### Computed band gap, volume per atom and formation energy of crystals that contain yttrium

The table lists the band gap, volume per atom and formation energy of 9 crystals that contain yttrium, calculated with PBEsol in Quantum ESPRESSO 7.5. Unlike the other columns, the mean atomic mass follows directly from the formula.

| crystal | band gap (eV) | volume per atom (Å³) | formation energy (eV/atom) | mean atomic mass (u) |
|---|---|---|---|---|
| Y2AlGaO6 (R-3) | 5.0 | 10.50 | -3.083 | 37.05 |
| YInO3 (P3m1) | 2.0 | 12.77 | -2.526 | 50.34 |
| YSc2AlN4 (Pmm2) | 0.2 | 11.42 | -1.678 | 32.73 |
| YTe (rock salt) | 0.0 | 28.03 | -1.383 | 108.25 |
| Y5AlP6 (P-6m2) | 0.0 | 25.96 | -1.130 | 54.78 |
| YIr2Si2 (I4/mmm) | 0.0 | 16.15 | -1.126 | 105.90 |
| YInAu2 (Heusler) | 0.0 | 20.33 | -0.739 | 149.42 |
| YScB4 (Immm) | 0.0 | 10.87 | -0.722 | 29.52 |
| YAl3 (Cu3Au type) | 0.0 | 18.76 | -0.454 | 42.46 |

The table shows a tendency for the volume per atom to increase with the mean atomic mass. Y2AlGaO6 and YSc2AlN4 go against this tendency: Y2AlGaO6 has the higher mean atomic mass (37.05 u against 32.73 u), yet its volume per atom is smaller (10.50 Å³ against 11.42 Å³).